This section collects formation energies for 8 crystals of three elements. The values are results of rev-vdW-DF2 calculations carried out with VASP 6.6.1. The mean atomic mass requires no calculation of the crystal. It is obtained from the formula alone.

| crystal | formation energy (eV/atom) | mean atomic mass (u) |
|---|---|---|
| Zr2Te3S (P-3m1) | -0.966 | 100 |
| Ti2Te5Se (Pm) | -0.573 | 102 |
| GePbSe2 (I4_1/amd) | -0.360 | 109 |
| GeSnSe2 (Cmc2_1) | -0.343 | 87 |
| CrCu2Se4 (P-42m) | -0.245 | 71 |
| NaAlSi (P4/nmm) | -0.107 | 26 |
| GeSb2Se4 (R-3m) | -0.062 | 90 |
| ScB2N3 (P6_3/mmc) | 0.240 | 18 |

The formation energy and the mean atomic mass tend to move in opposite directions: a higher formation energy usually comes with a lower mean atomic mass. An exception is found in GePbSe2 and Zr2Te3S. The formation energy is -0.360 eV/atom for GePbSe2 and -0.966 eV/atom for Zr2Te3S, so GePbSe2 has the higher formation energy, while its mean atomic mass, 109 u, is higher than that of Zr2Te3S, 100 u. Of all entries, Zr2Te3S shows the lowest formation energy, -0.966 eV/atom, and ScB2N3 the highest, 0.240 eV/atom.